## Results for tellurium vacancies: maximum shift of a host atom and outward shift of the neighbours

We report the maximum shift of a host atom and outward shift of the neighbours of 7 tellurium vacancies. All values were computed with PET-OMat-S+D3(BJ) in UPET 0.3.1.

| crystal | crystal structure | defect | max. shift of a host atom (Å) | mean outward shift of neighbours (Å) |
|---|---|---|---|---|
| Zn6Te5Se | P3m1 | Te vacancy (site 4 of 5), cell of 35 atoms | 0.859 | -0.5 |
| InTe | P6_3/mmc | Te vacancy, cell of 31 atoms | 0.390 | -0.4 |
| MgCd4Te4S | Cm | Te vacancy (site 2 of 4), cell of 29 atoms | 0.855 | -0.3 |
| Cu3TeS3Cl | R3m | Te vacancy, cell of 31 atoms | 0.720 | -0.3 |
| BiTeCl | P6_3mc | Te vacancy, +1.6% biaxial strain in the (0001) plane, cell of 23 atoms | 0.372 | -0.2 |
| BiSb3Te4S2 | R3m | Te vacancy (site 4 of 4), cell of 29 atoms | 0.448 | -0.2 |
| As2Te3 | C2/m | Te vacancy (site 1 of 3), cell of 29 atoms | 0.241 | 0.1 |

Crystals with a larger outward shift of the neighbours tend to have a smaller maximum shift of a host atom. The trend is not strict. An exception appears for the Te vacancy in MgCd4Te4S and the Te vacancy in InTe. Their outward shifts of the neighbours are -0.3 Å and -0.4 Å, so the outward shift of the neighbours of the Te vacancy in MgCd4Te4S is larger. Their maximum shifts of a host atom are 0.855 Å and 0.390 Å, so the maximum shift of a host atom of the Te vacancy in MgCd4Te4S is larger. The outward shift of the neighbours reaches its maximum of 0.1 Å for the Te vacancy in As2Te3. Its minimum, -0.5 Å, belongs to the Te vacancy in Zn6Te5Se.